## Results for crystals of space group P4/mmm: basal-plane product of resistivity and mean free path and basal-plane Drude plasma energy

For this table we calculated the basal-plane product of resistivity and mean free path and basal-plane Drude plasma energy of 6 crystals of space group P4/mmm, using PBEsol as implemented in FLEUR. The structures used here were relaxed beforehand with PBE.

| crystal | basal-plane product of resistivity and mean free path (×10⁻¹⁶ Ω m²) | basal-plane Drude plasma energy (eV) |
|---|---|---|
| AgAu | 9.07 | 8.420 |
| AuPt | 7.04 | 6.866 |
| NbRh | 5.88 | 7.408 |
| NbIr | 5.75 | 7.740 |
| PdIr | 5.07 | 7.510 |
| PdRh | 4.35 | 7.470 |

Among the crystals in the table, AgAu has the largest basal-plane product of resistivity and mean free path at 9.07 ×10⁻¹⁶ Ω m², and PdRh has the smallest at 4.35 ×10⁻¹⁶ Ω m². In this table, basal-plane product of resistivity and mean free path and basal-plane Drude plasma energy do not appear to be related in any clear way.